**Crystals of the AlB2 type compared by lattice parameters c**

The lattice parameters c shown here were calculated for 6 crystals of the AlB2 type with the unnamed code at the PBE+D3(BJ) level. Unlike the other values, the mean atomic mass comes directly from the formula.

| crystal | mean atomic mass (u) | c (Å) |
|---|---|---|
| YGa2 | 76.1 | 4.021 |
| HfB2 | 66.7 | 3.455 |
| YSi2 | 48.4 | 3.890 |
| NbB2 | 38.2 | 3.290 |
| ZrB2 | 37.6 | 3.510 |
| TiB2 | 23.2 | 3.181 |

No crystal in the table exceeds the lattice parameter c of YGa2, 4.021 Å, and none falls below that of TiB2, 3.181 Å. Lattice parameter c and mean atomic mass mostly change together, with larger lattice parameters c going along with higher mean atomic masses. The trend does not always hold. YSi2 has a larger lattice parameter c than HfB2 (3.890 Å against 3.455 Å), yet its mean atomic mass is lower: 48.4 u compared with 66.7 u. Down the group, the lattice parameter c does not change in one direction: TiB2 3.181 Å, ZrB2 3.510 Å, HfB2 3.455 Å.